Calculated volume per atom and density of crystals of space group Cmmm that contain platinum

We calculated the volume per atom and density for 9 crystals of space group Cmmm that contain platinum and collected the results in the table below. The method was SevenNet-l3i5, and the program was SevenNet 0.13.0. We did not calculate the mean atomic mass. It came straight from the formula of each crystal.

```
crystal     volume per atom (Å³)  mean atomic mass (u)  density (g/cm³)
PtRuO4                      11.2                  60.0              8.9
Fe4Co2NiPt                  11.9                  74.4             10.4
Fe3Ni2Pt                    12.2                  80.0             10.9
Ni5Pt                       11.7                  81.4             11.5
LaNi4Pt                     15.1                  94.8             10.4
Cu5AgPt2                    13.7                 102.0             12.4
CoNiPdPt                    13.5                 104.8             12.9
LaZn2Pt3                    18.7                 142.5             12.7
PtIr                        15.4                 193.7             20.9
```

The density was highest for PtIr at 20.9 g/cm³ and lowest for PtRuO4 at 8.9 g/cm³. The density and the mean atomic mass tended to move together. Crystals whose density was higher mostly had a mean atomic mass that was higher. Not all crystals followed this. Compared with LaNi4Pt, Fe3Ni2Pt had a higher density, 10.9 g/cm³ against 10.4 g/cm³, and still a lower mean atomic mass, 80.0 u against 94.8 u. Density is the mean atomic mass divided by the volume per atom. For LaNi4Pt, the volume per atom was 15.1 Å³, and for Fe3Ni2Pt it was 12.2 Å³. That was enough to make LaNi4Pt the less dense of the two, even though its atoms were heavier.